Each row is one of 11 crystals of space group P6_3mc, and the columns give its formation energy and band gap as calculated with vdW-DF-cx using SIESTA 5.4.2.

| crystal | formation energy (eV/atom) | band gap (eV) |
|---|---|---|
| TiSiC2 | -0.124 | 1.2 |
| HfSiC2 | -0.066 | 1.0 |
| WSeS | -0.762 | 0.9 |
| ZrSiC2 | -0.022 | 0.8 |
| WTeSe | -0.221 | 0.7 |
| MoTeSe | -0.414 | 0.6 |
| TaCuS2 | -0.994 | 0.0 |
| TaAgS2 | -0.970 | 0.0 |
| NbTeSe | -0.646 | 0.0 |
| SnTeSe | -0.125 | 0.0 |
| ZrTeSe | -1.044 | 0.0 |

- Compare the formation energy and band gap columns: a higher formation energy tends to go with a larger band gap.
- An exception is SnTeSe: its formation energy is higher than that of WSeS (-0.125 eV/atom against -0.762 eV/atom), yet its band gap is smaller (0.0 eV against 0.9 eV).
- Likewise, ZrSiC2 has a higher formation energy than TiSiC2 (-0.022 eV/atom and -0.124 eV/atom), while its band gap is smaller (0.8 eV and 1.2 eV).
- The 3 crystals that contain carbon have a mean band gap of 1.0 eV, the others one of 0.3 eV.
- Compare TiSiC2 1.2 eV, ZrSiC2 0.8 eV, HfSiC2 1.0 eV: one element moves down its group, yet the band gap changes direction along the way.